# Crystals of 5 elements, Debye temperature and band gap

Below are the Debye temperature and band gap of 11 crystals of 5 elements. All values were calculated with PBEsol, using the unnamed code.

| crystal | structure | elastic Debye temperature (K) | band gap (eV) |
|---|---|---|---|
| ScGaSiGeO7 | P1 | 561.4 | 3.86 |
| Ti3Al3Co2IrRu3 | Imm2 | 539.6 | 0.00 |
| MgZnSiGeP4 | I-4 | 427.7 | 1.21 |
| Al4NiPtIrRu | Pmmm | 420.7 | 0.00 |
| ScAlInBP4 | Cm | 391.0 | 0.00 |
| Sr2Li2SeSF2 | P4mm | 363.2 | 3.25 |
| Ga2CuPSeS | C222_1 | 348.4 | 0.32 |
| Al2In2SbAsP2 | Pmm2 | 304.2 | 0.67 |
| AlGaCu2Te2Se2 | C2 | 258.1 | 0.40 |
| MgZnCd2TeSe3 | P1 | 201.7 | 1.03 |
| CdAu2PbTeS3 | Cm | 122.7 | 0.00 |

In this table, the Debye temperature and the band gap show no clear relation. The Debye temperature ranges from 122.7 K for CdAu2PbTeS3 to 561.4 K for ScGaSiGeO7.

Band gaps calculated with PBEsol are usually smaller than measured ones.